### Calculated volume per atom and density of crystals of three elements

Values of volume per atom and density for 9 crystals of three elements are given below. They were calculated with GPAW at the PBE level. Unlike the other columns, the mean atomic mass follows directly from the formula.

```json
[
  {"crystal": "K2AgF4", "structure": "C2/m", "volume per atom (Å³)": 17.794, "density (g/cm³)": 3.49, "mean atomic mass (u)": 37},
  {"crystal": "GeSnO4", "structure": "P2_1/c", "volume per atom (Å³)": 11.070, "density (g/cm³)": 6.38, "mean atomic mass (u)": 43},
  {"crystal": "NaLiTe", "structure": "P4/nmm", "volume per atom (Å³)": 25.367, "density (g/cm³)": 3.44, "mean atomic mass (u)": 53},
  {"crystal": "InCu3O2", "structure": "P2", "volume per atom (Å³)": 16.159, "density (g/cm³)": 5.78, "mean atomic mass (u)": 56},
  {"crystal": "CaCo2Ge2", "structure": "I4/mmm", "volume per atom (Å³)": 16.415, "density (g/cm³)": 6.13, "mean atomic mass (u)": 61},
  {"crystal": "MnNi2Ge2", "structure": "Cmcm", "volume per atom (Å³)": 14.185, "density (g/cm³)": 7.44, "mean atomic mass (u)": 64},
  {"crystal": "RuPbO3", "structure": "cubic perovskite", "volume per atom (Å³)": 12.646, "density (g/cm³)": 9.36, "mean atomic mass (u)": 71},
  {"crystal": "Cs2ReCl6", "structure": "Fm-3m", "volume per atom (Å³)": 32.715, "density (g/cm³)": 3.75, "mean atomic mass (u)": 74},
  {"crystal": "Ni2TeSe", "structure": "P-6m2", "volume per atom (Å³)": 17.003, "density (g/cm³)": 7.91, "mean atomic mass (u)": 81}
]
```

The volume per atom and the density tend to move in opposite directions in this table. An exception: Ni2TeSe has a larger volume per atom than GeSnO4 (17.003 Å³ against 11.070 Å³), yet its density of 7.91 g/cm³ is higher than the 6.38 g/cm³ of GeSnO4. Ni2TeSe is denser than GeSnO4 even though its volume per atom is larger. This is because its atoms are heavier on average, at 81 u against 43 u.

PBE tends to overestimate volumes slightly. As a result, densities come out slightly low.